This page collects calculated volume per atom and density for 17 crystals that contain germanium. The calculations were carried out in CP2K 2026.2 at the PBE level. The mean atomic mass is not a calculated result but follows from the formula.

```
crystal               mean atomic mass (u)  volume per atom (Å³)  density (g/cm³)
CoPtSiGe (Pm)                         88.7                14.324           10.281
GeSn3C2 (Imm2)                        75.5                22.108            5.668
PtGe (CsCl type)                     133.9                16.331           13.611
Ti3Pt3SiGe2 (I-4m2)                  100.2                17.686            9.412
Si3Ge2 (R-3m)                         45.9                21.736            3.507
HfNiSi2Ge2 (C2)                       73.1                16.025            7.575
YTaGe2 (Pmc2_1)                      103.8                19.306            8.926
NiRuGe4 (R-3m)                        75.0                16.902            7.373
HfTi2TaSi4Ge4 (C222)                  71.5                15.864            7.484
Si10GePb (Cm)                         46.7                22.035            3.521
Co2PdGe (Heusler)                     74.2                12.950            9.518
PtGe (P2_13)                         133.9                16.962           13.104
TiTaSiGe (Pmmn)                       82.4                15.929            8.588
ZrGeO4 (P-4m2)                        38.0                11.152            5.655
CoNi2AgGe4 (Pm)                       71.8                14.959            7.975
Si7Ge3Sn2 (Cm)                        54.3                23.682            3.809
NbGeSnC (Pmm2)                        74.1                20.443            6.016
```

Of all crystals in the table, Si3Ge2 has the lowest density (3.507 g/cm³) and PtGe (CsCl type) the highest (13.611 g/cm³). A tendency can be seen for the mean atomic mass to be higher in crystals whose density is higher.

CoNi2AgGe4 and GeSn3C2 go against this. Although the density of CoNi2AgGe4 (7.975 g/cm³) is higher than that of GeSn3C2 (5.668 g/cm³), a lower mean atomic mass is obtained for CoNi2AgGe4: 71.8 u against 75.5 u. For GeSn3C2 and CoNi2AgGe4, the ordering in density is set by the volume per atom. The atoms of GeSn3C2 take up more room (22.108 Å³ against 14.959 Å³), and this outweighs their higher mass, since density is the ratio of the two. Among the listed crystals, 4 contain platinum. Their mean density is 11.602 g/cm³, against 6.586 g/cm³ for the others.